Calculations with r2SCAN in VASP 6.6.1 gave the elastic constant C11 and volume per atom of the 17 crystals of three elements in this table.

```
crystal                    C11 (GPa)  volume per atom (Å³)
PtIrSi (half-Heusler)            491                 14.98
CoPdO2 (R-3m)                    343                 10.27
LaCuO3 (cubic perovskite)        339                 11.35
CdCoO2 (P4/mmm)                  281                 11.60
Al10WMo (P312)                   266                 15.08
HfVF6 (Fm-3m)                    236                 16.63
AlCu2Ru (Heusler)                184                 12.67
Y4As2S3 (P-6m2)                  122                 25.60
GaInAs2 (P-4m2)                  120                 25.54
CsMnF3 (cubic perovskite)        114                 16.15
AlIn4As5 (I-4m2)                 110                 27.25
GaAlSb2 (R3m)                    104                 29.23
AlAgTe2 (I-42d)                   64                 30.68
Sn2SbCl (P-6m2)                   55                 30.58
KMgBi (P4/nmm)                    53                 33.57
CdHg3Te4 (P-43m)                  50                 35.52
Cs2SnCl6 (Fm-3m)                  18                 31.83
```

Of these, PtIrSi has the highest elastic constant C11 (491 GPa) and Cs2SnCl6 the lowest elastic constant C11 (18 GPa). Where the elastic constant C11 is higher, the volume per atom tends to be smaller. Compare PtIrSi and LaCuO3: PtIrSi has the higher elastic constant C11 (491 GPa, 339 GPa), but the larger volume per atom (14.98 Å³, 11.35 Å³). Averaged over the 3 crystals that contain oxygen, the elastic constant C11 is 321 GPa, against 142 GPa for the others.